Calculated band gap and surface energy of films with (10-10) faces

Listed below are 9 films with (10-10) faces with their band gap and surface energy. All values were calculated with LDA, using CP2K.

| crystal | crystal structure | film | band gap (eV) | surface energy (J/m²) |
|---|---|---|---|---|
| Y(10-10) | hcp | 9.3 Å | 0.0 | 1.18 |
| Al2Ni(10-10) | P-3m1 | 12.0 Å | 0.0 | 1.35 |
| VMoN2(10-10) | P-3m1 | 7.3 Å | 0.0 | 2.74 |
| ZrN(10-10) | NiAs type | 8.2 Å | 0.0 | 2.60 |
| CoSn(10-10) | P6/mmm | 10.5 Å | 0.0 | 1.75 |
| RbC8(10-10) | P6/mmm | 12.9 Å | 0.0 | 3.09 |
| InN(10-10) | wurtzite | 9.2 Å | 0.3 | 1.49 |
| ZnS(10-10) | P6_3mc | 7.7 Å | 0.9 | 1.02 |
| ZnSe(10-10) | wurtzite | 10.3 Å | 1.7 | 0.47 |

- On the whole, the band gap is smaller where the surface energy is higher.
- One exception: InN(10-10) has a higher surface energy than Y(10-10), 1.49 J/m² against 1.18 J/m², but a larger band gap, 0.3 eV against 0.0 eV.
- Of the crystals listed, RbC8(10-10) has the highest surface energy (3.09 J/m²). The lowest belongs to ZnSe(10-10) (0.47 J/m²).